Table 1 gives calculated values of lattice parameter a and formation energy for 9 crystals of space group I-4m2 that contain arsenic. The calculations used PET-MAD-S 1.6+D3(BJ) and were run in UPET. Unlike the other columns, the mean atomic mass comes from the formula alone.

```
crystal       a (Å)  formation energy (eV/atom)  mean atomic mass (u)
Al2BAsP2     3.6299                     -0.3335                 33.61
Al5As3P2     3.9392                     -0.6397                 42.16
Al3Ga2As5    3.9977                     -0.5337                 59.50
Al2InAs3     4.0877                     -0.5081                 65.59
GaIn2As2N    3.9248                     -0.1932                 77.20
GaIn2As2P    4.1354                     -0.3763                 80.03
Ga3In2As5    4.0974                     -0.3930                 81.34
Ga3In2SbAs4  4.1475                     -0.3355                 86.03
In5SbAs4     4.3478                     -0.3240                 99.55
```

- Of the crystals listed, In5SbAs4 has the largest lattice parameter a, at 4.3478 Å. The smallest lattice parameter a belongs to Al2BAsP2, at 3.6299 Å.
- Where the lattice parameter a is larger, the mean atomic mass is usually higher as well.
- Al3Ga2As5 runs against this tendency when compared with GaIn2As2N. Its lattice parameter a is larger, with 3.9977 Å as opposed to 3.9248 Å. Its mean atomic mass, however, is lower, with 59.50 u as opposed to 77.20 u.
- The 6 crystals that contain indium have a mean lattice parameter a of 4.1234 Å. The remaining crystals average 3.8556 Å.
- A similar lattice parameter a does not imply a similar mean atomic mass. Al5As3P2 and GaIn2As2N have lattice parameters a of 3.9392 Å and 3.9248 Å but mean atomic masses of 42.16 u and 77.20 u.

Not every crystal considered here is known to be producible. Calculations of this type cannot decide that question, and some of the crystals exist only in theory.